The table summarizes PBE results from GPAW for the formation energy, density and volume per atom of 12 crystals of space group C2/m. Only the mean atomic mass is not computed here. It is fixed by the formula of each crystal.

| crystal | mean atomic mass (u) | formation energy (eV/atom) | density (g/cm³) | volume per atom (Å³) |
|---|---|---|---|---|
| Mg3ZnF8 | 24.19 | −3.208 | 3.470 | 11.6 |
| Fe3Ni2Pt | 80.00 | −0.126 | 10.797 | 12.3 |
| Sr2ZrSnO6 | 48.12 | −2.770 | 5.751 | 13.9 |
| SiGe2 | 57.78 | 0.018 | 4.231 | 22.7 |
| NbWSi4 | 64.85 | −0.407 | 7.563 | 14.2 |
| BaZrSb6 | 119.89 | −0.345 | 6.202 | 32.1 |
| Ge5Sn | 80.31 | 0.026 | 5.155 | 25.9 |
| Co3Ni2Si10 | 38.34 | −0.446 | 4.887 | 13.0 |
| Ni3Sn4 | 92.99 | −0.225 | 8.463 | 18.2 |
| Cd8Se5S3 | 86.89 | −0.487 | 6.437 | 22.4 |
| CrFeB8 | 19.43 | −0.225 | 4.367 | 7.4 |
| Zr4V4ReW3 | 108.87 | −0.167 | 10.353 | 17.5 |

The volume per atom spans from 7.4 Å³ for CrFeB8 up to 32.1 Å³ for BaZrSb6. Broadly, crystals with a higher mean atomic mass also tend to have a larger volume per atom.

Zr4V4ReW3 does not fit this tendency: its mean atomic mass is higher than that of SiGe2 (108.87 u against 57.78 u), yet its volume per atom is smaller (17.5 Å³ against 22.7 Å³). Fe3Ni2Pt and Ge5Sn have nearly the same mean atomic mass (80.00 u and 80.31 u), yet their volume per atom values differ clearly, at 12.3 Å³ and 25.9 Å³.